**Table of computed work function and density of states near the Fermi level for sheets that contain hafnium**

We report the work function and density of states near the Fermi level of 6 sheets that contain hafnium. Every value results from a calculation with PBEsol in GPAW. Before computing these values, we optimize the structures with PBE.

```
crystal	work function (eV)	DOS within 0.2 eV of the Fermi level (states/eV per atom)
HfTiTe2Se2	5.1	0.312
Hf2TiTe3Se3	4.9	0.260
HfTe2	4.7	0.240
Hf2VS6	6.0	0.491
Zr2HfPtTe8	4.8	0.341
HfVS4	5.9	0.492
```

The density of states near the Fermi level and the work function follow a common trend: where the density of states near the Fermi level is higher, the work function is usually larger too. The trend does not hold for Zr2HfPtTe8 and HfTiTe2Se2. Although the density of states near the Fermi level of Zr2HfPtTe8 is higher (0.341 states/eV per atom against 0.312 states/eV per atom), its work function is smaller (4.8 eV against 5.1 eV). The table spans work function values between 4.7 eV, for HfTe2, and 6.0 eV, for Hf2VS6.